Table of longitudinal speed of sound, transverse speed of sound, density and lattice parameter b for crystals of space group P2/m that contain tin

Calculations with MACE-MPA-0 in MACE gave the longitudinal speed of sound, transverse speed of sound, density and lattice parameter b of the 11 crystals of space group P2/m that contain tin listed here.

| crystal | longitudinal speed of sound (km/s) | transverse speed of sound (km/s) | density (g/cm³) | b (Å) |
|---|---|---|---|---|
| SiSn3O8 | 7.257 | 3.980 | 6.2 | 3.110 |
| GeSn3O8 | 6.854 | 3.767 | 6.5 | 3.161 |
| Mg4HfSnO8 | 6.829 | 3.851 | 5.3 | 3.117 |
| Cd4SiSnO8 | 5.348 | 2.550 | 7.0 | 3.091 |
| HfCd4SnO8 | 4.931 | 2.360 | 7.8 | 3.230 |
| CrCoSn2 | 4.583 | 2.534 | 8.0 | 4.429 |
| Pd5PtSn8 | 3.573 | 1.599 | 9.0 | 4.321 |
| PdPt5Sn8 | 3.497 | 1.582 | 11.0 | 4.340 |
| Sn4Te2SeS | 3.446 | 1.850 | 5.9 | 4.388 |
| Cu3AuSn4 | 3.390 | 1.580 | 8.7 | 4.260 |
| CuAuSnBi | 2.938 | 1.331 | 10.7 | 4.432 |

The transverse speed of sound ranged from 1.331 km/s for CuAuSnBi to 3.980 km/s for SiSn3O8. Crystals with a higher transverse speed of sound tended to have a higher longitudinal speed of sound as well. An exception was Mg4HfSnO8: its transverse speed of sound of 3.851 km/s was higher than the 3.767 km/s of GeSn3O8, yet its longitudinal speed of sound, 6.829 km/s, was lower than that of GeSn3O8, 6.854 km/s.